Results for films that contain platinum: density of states near the Fermi level and work function

For 13 films that contain platinum, I calculated the density of states near the Fermi level and work function with PBEsol as implemented in CP2K 2026.2. The results are collected in the following table. Before these calculations, I relaxed all structures with r2SCAN.

```
crystal         crystal structure    film  DOS within 0.2 eV of the Fermi level (states/eV per atom)  work function (eV)
Pd2Pt7(0001)                P-31m  20.3 Å                                                        2.0                5.91
Pt3O4(111)                  Pm-3n   8.1 Å                                                        0.9                5.49
Al3NiPtRh(110)               P4mm   4.1 Å                                                        0.7                5.14
PtRu(11-20)               WC type   8.2 Å                                                        1.4                5.13
InPt3(111)             Cu3Au type   9.2 Å                                                        1.0                5.04
NiPt3Si4(010)              P2_1/m   7.1 Å                                                        0.4                4.87
Pt2SiGe(100)               Pmn2_1   7.3 Å                                                        0.4                4.82
CoPtSiGe(100)              Pmn2_1   3.5 Å                                                        0.7                4.70
Al3NiPt(11-20)               P3m1   4.1 Å                                                        0.6                4.68
Ag2Pt3(001)                  C2/m   9.0 Å                                                        0.9                4.56
BaPt4Si4(100)                I4/m   8.4 Å                                                        0.3                4.37
AgPtBi2(10-10)              P-3m1  11.5 Å                                                        0.4                4.14
SrPt2Si(11-20)             P6_222   4.1 Å                                                        0.4                3.16
```

Of the crystals in the table, Pd2Pt7(0001) has the highest density of states near the Fermi level (2.0 states/eV per atom) and BaPt4Si4(100) the lowest (0.3 states/eV per atom). There is a general tendency for the density of states near the Fermi level to be higher when the work function is larger.

For NiPt3Si4(010) and Ag2Pt3(001), the trend is reversed: NiPt3Si4(010) has the larger work function of the two (4.87 eV and 4.56 eV), but the density of states near the Fermi level of NiPt3Si4(010) (0.4 states/eV per atom) is lower than that of Ag2Pt3(001) (0.9 states/eV per atom). Separating the 5 crystals that contain silicon from the rest gives mean densities of states near the Fermi level of 0.4 states/eV per atom and 1.0 states/eV per atom, respectively. Although their work functions are almost equal, at 5.14 eV for Al3NiPtRh(110) and 5.13 eV for PtRu(11-20), the density of states near the Fermi level differs clearly: 0.7 states/eV per atom against 1.4 states/eV per atom.